# Table of minimum direct gap, Poisson's ratio, heat capacity at 300 K and shear modulus, crystals that contain oxygen

The table lists 10 crystals that contain oxygen with their minimum direct gap, Poisson's ratio, heat capacity at 300 K and shear modulus, calculated with PBEsol in VASP.

```
crystal	structure	minimum direct gap (eV)	Poisson's ratio	isobaric heat capacity at 300 K (J/(K·mol of atoms))	shear modulus (GPa)
LiTaO3	P6_322	3.33	0.242	18.8	119.4
La2SO2	P-3m1	3.17	0.287	22.3	53.4
CaSeO4	I4_1/a	3.43	0.293	18.9	40.9
ZrHfSi2O8	I-4m2	5.17	0.298	16.8	106.3
ZrSiO4	I4_1/amd	4.95	0.301	16.8	101.6
NbAlO4	C2/c	2.82	0.314	17.6	98.6
BaO	NiAs type	2.44	0.326	23.8	30.1
Cs3TaO8	I-42m	3.35	0.327	21.2	11.9
CdCO3	R-3c	3.69	0.347	16.4	35.0
ScAgO2	P6_3/mmc	2.72	0.367	20.2	40.1
```

Of all entries, the Poisson's ratio is highest for ScAgO2, at 0.367, and lowest for LiTaO3, at 0.242. A higher shear modulus tends to go with a lower Poisson's ratio, though not in every case. An exception is ZrHfSi2O8: its shear modulus is higher than that of La2SO2 (106.3 GPa against 53.4 GPa), yet its Poisson's ratio is higher (0.298 against 0.287). The shear modulus of CaSeO4 (40.9 GPa) is close to that of ScAgO2 (40.1 GPa). Their Poisson's ratios, 0.293 and 0.367, differ clearly.